Copper-doped crystals: calculated substitution energy and density of states near the Fermi level

Calculated values of the substitution energy and density of states near the Fermi level are reported here for 19 copper-doped crystals. All calculations were carried out in VASP at the r2SCAN level.

```
crystal,crystal structure,defect,substitution energy (eV),DOS within 0.4 eV of the Fermi level (states/eV per atom)
V3Pt,Pm-3n,"Cu-doped, cell of 32 atoms",2.045,1.143
V3Co,Pm-3n,"Cu-doped, cell of 32 atoms",0.904,1.032
Nb3Pt,Pm-3n,"Cu-doped, cell of 32 atoms",1.923,1.006
Ru,fcc,"Cu-doped, cell of 27 atoms",0.438,0.980
YMgAg,P-62m,"Cu-doped, cell of 27 atoms",0.301,0.795
YIr2,cubic Laves,"Cu-doped, cell of 24 atoms",0.624,0.646
TiAu,P4/nmm,"Cu-doped, cell of 32 atoms",0.736,0.534
Ba3Al3Ga2,P6_3/mmc,"Cu-doped, cell of 32 atoms",1.027,0.413
AuSb2,Pa-3,"Cu-doped, cell of 24 atoms",0.458,0.396
LiFeP,P4/nmm,"Cu-doped, cell of 24 atoms",0.248,0.353
Li4Mg3Cd,R-3m,"Cu-doped, cell of 32 atoms",0.540,0.348
ZnGaAu,P-62m,"Cu-doped, cell of 27 atoms",0.236,0.268
AgAu7,Fm-3m,"Cu-doped, cell of 32 atoms",0.070,0.268
Al3Ni2,P-3m1,"Cu-doped, cell of 45 atoms",0.821,0.248
NbN,NiAs type,"Cu-doped, cell of 36 atoms",3.577,0.240
Sr3CrN3,P6_3/m,"Cu-doped, cell of 28 atoms",2.701,0.205
Pd2Si,P-62m,"Cu-doped, cell of 27 atoms",0.871,0.176
CoNiSi4,P4/mmm,"Cu-doped, cell of 24 atoms",1.718,0.160
AlB2,P6/mmm,"Cu-doped, cell of 24 atoms",0.538,0.114
```

Of all entries, Cu-doped NbN has the highest substitution energy, at 3.577 eV, while Cu-doped AgAu7 has the lowest, at 0.070 eV. No consistent trend of the density of states near the Fermi level with the substitution energy could be identified in the table. For the 4 entries that contain gold, the mean substitution energy comes to 0.375 eV. The other entries give a mean of 1.218 eV.

The defects are taken as neutral, and their energies refer to atoms exchanged with the pure elements.